The table lists the outward shift of the neighbours and maximum shift of a host atom of 12 point defects in crystals that contain germanium, calculated with GFN1-xTB in tblite.

| crystal | crystal structure | defect | mean outward shift of neighbours (Å) | max. shift of a host atom (Å) |
|---|---|---|---|---|
| SiGe7Sn4 | P3m1 | Ge-on-Sn antisite (site 1 of 4), cell of 36 atoms | -0.161 | 0.20 |
| Si3Ge | P3m1 | Ge vacancy, −1.5% biaxial strain in the (0001) plane, cell of 35 atoms | -0.470 | 0.52 |
| Si5Ge5Sn2 | P3m1 | Si-on-Ge antisite (site 2 of 5), cell of 36 atoms | -0.032 | 0.05 |
| Ge | P6_3/mmc | Ge vacancy (site 2 of 2), cell of 31 atoms | -0.087 | 0.12 |
| GeSiC2 | P3m1 | Si-on-Ge antisite (site 1 of 2), −1% biaxial strain in the (0001) plane, cell of 32 atoms | -0.063 | 0.08 |
| Ge5Sn3 | P3m1 | Sn vacancy (next to 4 Sn), cell of 31 atoms | -0.844 | 1.02 |
| Si3Ge2 | Imm2 | Si vacancy (site 3 of 6), cell of 29 atoms | -0.109 | 0.28 |
| Si4Ge7Sn | P3m1 | Si vacancy (site 3 of 4), cell of 47 atoms | -0.488 | 1.75 |
| Co4Si3Ge | R3 | Si-on-Ge antisite, cell of 32 atoms | -0.013 | 0.02 |
| SiGe7 | P3m1 | Ge vacancy (site 1 of 7), cell of 31 atoms | -0.110 | 0.13 |
| Ge3C | R3m | C vacancy, cell of 27 atoms | -0.195 | 1.58 |
| SiGe5 | Imm2 | Si vacancy, +1% biaxial strain in the (001) plane, cell of 29 atoms | -0.128 | 0.16 |

Crystals with a larger outward shift of the neighbours tend to have a smaller maximum shift of a host atom. An exception is the Si vacancy in Si3Ge2: its outward shift of the neighbours is larger than that of the Si vacancy in SiGe5 (-0.109 Å against -0.128 Å), yet its maximum shift of a host atom is larger (0.28 Å against 0.16 Å). Within the table, the 4 crystals that contain tin show a mean outward shift of the neighbours of -0.381 Å, compared with -0.147 Å for those that do not. No crystal in the table exceeds the Si-on-Ge antisite in Co4Si3Ge in outward shift of the neighbours (-0.013 Å), and none falls below the Sn vacancy in Ge5Sn3 (-0.844 Å).